**Crystals of three elements: densities of states near the Fermi level**

Calculations with r2SCAN in VASP provided the densities of states near the Fermi level for the 6 crystals of three elements in the following table. The crystal structures were relaxed with PBEsol before these calculations. The column of mean atomic mass derives from the chemical formula rather than from the calculations.

| crystal | DOS within 0.2 eV of the Fermi level (states/eV per atom) | mean atomic mass (u) |
|---|---|---|
| Zr3CN2 (Immm) | 0.27 | 52.28 |
| Al4CuPt (Cmmm) | 0.31 | 61.09 |
| Ni3PdGe4 (Pm) | 0.27 | 71.63 |
| TaNbSi2 (R-3m) | 0.57 | 82.51 |
| NbWC (P3m1) | 0.34 | 96.25 |
| LaPd2Ge2 (I4/mmm) | 0.51 | 99.40 |

On the whole, the density of states near the Fermi level follows the mean atomic mass, with a higher mean atomic mass usually accompanied by a higher density of states near the Fermi level. This does not hold for Ni3PdGe4 and Al4CuPt. The mean atomic mass of Ni3PdGe4 is higher (71.63 u against 61.09 u), while its density of states near the Fermi level is lower (0.27 states/eV per atom against 0.31 states/eV per atom).